**Table of minimum direct gaps for crystals that contain sulfur**

The following table collects the calculated minimum direct gaps of 16 crystals that contain sulfur. The calculations were carried out in SIESTA at the PBEsol+D3 level. Before these calculations, the structures were relaxed with PBE+D3(BJ). No calculation enters the mean atomic mass, which is given by the formula of each crystal.

```
crystal     structure  minimum direct gap (eV)  mean atomic mass (u)
BiSbS3           C2/m                    0.215                    85
In2SeS          P-3m1                    0.492                    85
Sn2Se3S          C2/m                    0.541                    84
GaIn2Se2S          Cm                    0.570                    82
Al2Tl2Se3S       P3m1                    0.595                    91
Sb2S3            C2/m                    0.790                    68
GaIn3S4          P3m1                    0.795                    68
As2S3            C2/m                    0.929                    49
Sn3Se2S4          P-1                    1.025                    71
SnSeS            P3m1                    1.094                    77
Bi2S3            C2/m                    1.122                   103
ZnGa2S4        spinel                    1.500                    48
GaS          P6_3/mmc                    1.569                    51
ZnGa2S4         I-42m                    2.044                    48
ZnGa2S4         P-42m                    2.152                    48
ZnGa2S4           I-4                    2.527                    48
```

A higher mean atomic mass goes, as a rule, with a smaller minimum direct gap. An exception is Bi2S3 compared with GaIn2Se2S. Although Bi2S3 has the higher mean atomic mass, 103 u against 82 u, its minimum direct gap of 1.122 eV is larger than the 0.570 eV of GaIn2Se2S. The tendency is also violated by SnSeS relative to Sb2S3. With 77 u, the mean atomic mass of SnSeS is higher than the 68 u of Sb2S3, whereas the minimum direct gap of SnSeS is larger, at 1.094 eV against 0.790 eV.